### A table of computed band gap and maximum atomic spin moment for crystals of three elements

We calculated the band gap and maximum atomic spin moment of 8 crystals of three elements with r2SCAN+rVV10. The runs were done in the unnamed code. The table below collects the results. Before computing these properties, we relaxed each structure with PBE+D3(BJ).

| crystal | structure | band gap (eV) | max. spin moment of an atom (μB) |
|---|---|---|---|
| MnPbI4 | R-3m | 2.1 | 4.581 |
| NiPS3 | C2/m | 0.7 | 1.402 |
| MnBi2Te4 | R-3m | 0.5 | 4.425 |
| RuBiO3 | R-3 | 0.3 | 0.680 |
| VBrO | Pmmn | 0.2 | 1.515 |
| Zn3Cu5O8 | P4mm | 0.0 | 0.211 |
| VWS4 | P-6m2 | 0.0 | 0.839 |
| HfVS4 | P2/m | 0.0 | 1.143 |

Averaged over the 3 crystals that contain vanadium, the band gap is 0.1 eV. The other crystals give a mean of 0.7 eV. In most cases, the crystals with a larger band gap also have a larger maximum atomic spin moment. Compare RuBiO3 with HfVS4. The band gap is larger for RuBiO3 (0.3 eV against 0.0 eV). The maximum atomic spin moment is smaller for RuBiO3 (0.680 μB against 1.143 μB).